The 14 crystals that contain antimony in the table were treated with PBE+D3(BJ) in VASP, and their formation energy, volume per atom and density are given as calculated. Unlike the other columns, the mean atomic mass comes from the formula, not from the calculations.

\begin{tabular}{lrrrr}
\hline
crystal & formation energy (eV/atom) & volume per atom (Å³) & mean atomic mass (u) & density (g/cm³) \\
\hline
Al4B4Sb3AsN4 (P-6m2) & 0.232 & 17.001 & 40 & 3.952 \\
GaSb2AsP2 (Cm) & 0.119 & 26.698 & 75 & 4.666 \\
Sb2S3 (C2/m) & -0.337 & 23.827 & 68 & 4.735 \\
TaMo2SbO11 (R3m) & -2.029 & 15.570 & 45 & 4.768 \\
SbSeI (Pnma) & -0.477 & 30.710 & 109 & 5.905 \\
Sb4Te3Se3 (P-1) & -0.179 & 29.269 & 111 & 6.279 \\
In3Sb3Te5Se4 (Cm) & -0.259 & 28.601 & 111 & 6.439 \\
SbAs2Te3 (P3m1) & -0.033 & 27.410 & 109 & 6.607 \\
GeSnBiSb3Te8 (Cm) & -0.158 & 31.364 & 128 & 6.756 \\
BiSb3Te3Se3 (R3m) & -0.225 & 29.188 & 119 & 6.793 \\
In2BiSbTe6 (Cm) & -0.204 & 31.443 & 133 & 7.003 \\
BiSbSe3 (Pnma) & -0.326 & 26.880 & 114 & 7.013 \\
Bi3Sb3Te4Se2 (P3m1) & -0.172 & 30.858 & 138 & 7.447 \\
AuSbPI (Pmc2\_1) & 0.060 & 24.351 & 119 & 8.125 \\
\hline
\end{tabular}

The smallest volume per atom, 15.570 Å³, belongs to TaMo2SbO11, and the largest, 31.443 Å³, to In2BiSbTe6. Crystals with a larger volume per atom tend to have a higher mean atomic mass as well. SbSeI is an exception: its volume per atom is larger than that of AuSbPI (30.710 Å³ against 24.351 Å³), yet its mean atomic mass is lower (109 u against 119 u).